The following table contains calculated substitution energy, change in volume per atom and maximum gap near the Fermi level for 9 aluminium-doped crystals that contain carbon. The calculations used PBEsol as implemented in GPAW 26.7.0.

\begin{tabular}{lrrrrr}
\hline
crystal & crystal structure & defect & substitution energy (eV) & change in volume (\%) & max. gap near the Fermi level (eV) \\
\hline
SiPbC2 & P-4m2 & Al-doped, cell of 32 atoms & -2.4 & -2.401 & 1.16 \\
Sn2PbC3 & P3m1 & Al-doped, cell of 24 atoms & -0.5 & -1.990 & 0.24 \\
SnC & zinc blende & Al-doped, cell of 32 atoms & -0.6 & -1.538 & 0.97 \\
GeC & P3m1 & Al-doped, cell of 30 atoms & 0.3 & 0.162 & 1.71 \\
TiSiC2 & P3m1 & Al-doped, cell of 36 atoms & 1.1 & 0.588 & 1.04 \\
SiC & zinc blende & Al-doped, cell of 32 atoms & 1.8 & 1.023 & 1.24 \\
TiSi4C5 & Cm & Al-doped, cell of 30 atoms & 1.7 & 1.081 & 1.21 \\
Si5SnC6 & Cm & Al-doped, cell of 24 atoms & 1.4 & 1.160 & 1.85 \\
C & diamond & Al-doped, cell of 54 atoms & 7.8 & 3.425 & 3.09 \\
\hline
\end{tabular}

The change in volume per atom is largest for Al-doped C, at 3.425 %, and smallest for Al-doped SiPbC2, at -2.401 %. Crystals with a larger change in volume per atom generally have a higher substitution energy as well. Although Al-doped Si5SnC6 has a larger change in volume per atom than Al-doped SiC (1.160 % and 1.023 %), its substitution energy of 1.4 eV is lower than the 1.8 eV of Al-doped SiC. All defects are neutral, and their energies refer to atoms exchanged with the pure elements.